## A table of volume per atom, elastic constant C44 and elastic constant C11 for crystals of two elements

We calculated the volume per atom, elastic constant C44 and elastic constant C11 for 10 crystals of two elements and collected the results in the table below. The method was PBEsol, and the program was VASP.

| crystal | structure | volume per atom (Å³) | C44 (GPa) | C11 (GPa) |
|---|---|---|---|---|
| Ti2Pt | antifluorite | 18.4 | 25.7 | 195.2 |
| Ta3Cu2 | P-3m1 | 16.3 | 42.8 | 205.4 |
| CdSe | zinc blende | 28.2 | 22.5 | 63.8 |
| YRh2 | cubic Laves | 17.2 | 90.3 | 244.2 |
| InS | rock salt | 21.8 | 16.1 | 85.3 |
| Si5C | I-4m2 | 16.4 | 85.6 | 197.3 |
| LiTl | Fd-3m | 21.4 | 14.1 | 27.9 |
| Ir3Ge | I4/mcm | 14.2 | 113.0 | 492.5 |
| HfNi2 | cubic Laves | 13.2 | 98.2 | 303.7 |
| Li3Bi | Fm-3m | 18.3 | 43.9 | 41.9 |

The volume per atom was largest for CdSe at 28.2 Å³ and smallest for HfNi2 at 13.2 Å³. The volume per atom and the elastic constant C44 tended to move in opposite directions. Crystals whose volume per atom was larger mostly had an elastic constant C44 that was lower.

Not all crystals followed this. Compared with LiTl, CdSe had a larger volume per atom, 28.2 Å³ against 21.4 Å³, and still a higher elastic constant C44, 22.5 GPa against 14.1 GPa. The tendency did not hold for YRh2 and Ta3Cu2 either. Although YRh2 had a larger volume per atom (17.2 Å³, compared with 16.3 Å³ for Ta3Cu2), its elastic constant C44 (90.3 GPa) was higher than that of Ta3Cu2 (42.8 GPa). The volume per atom alone did not fix the elastic constant C44. For example, Ta3Cu2 (16.3 Å³) and Si5C (16.4 Å³) were very close in volume per atom, but their elastic constant C44 values, 42.8 GPa and 85.6 GPa, were clearly apart.